Below, 7 crystals of space group P2_1/m that contain selenium with their lattice parameter b and formation energy, each value calculated at the PET-MAD-S 1.6+D3(BJ) level in UPET.

| crystal | b (Å) | formation energy (eV/atom) |
|---|---|---|
| In2SeS | 4.0619 | -0.69 |
| Sb2SeSI2 | 4.1156 | -0.51 |
| W2TeSe3 | 3.3514 | -0.47 |
| Mo2SeS3 | 3.2006 | -0.99 |
| SnSeS | 3.7458 | -0.51 |
| Mo2TeSe2S | 3.3200 | -0.71 |
| W2SeS3 | 3.2071 | -0.91 |

In most cases, the crystal with the larger lattice parameter b also has the higher formation energy. In2SeS and W2TeSe3 do not fit the tendency. The lattice parameter b of In2SeS is larger (4.0619 Å against 3.3514 Å), while its formation energy is lower (-0.69 eV/atom against -0.47 eV/atom).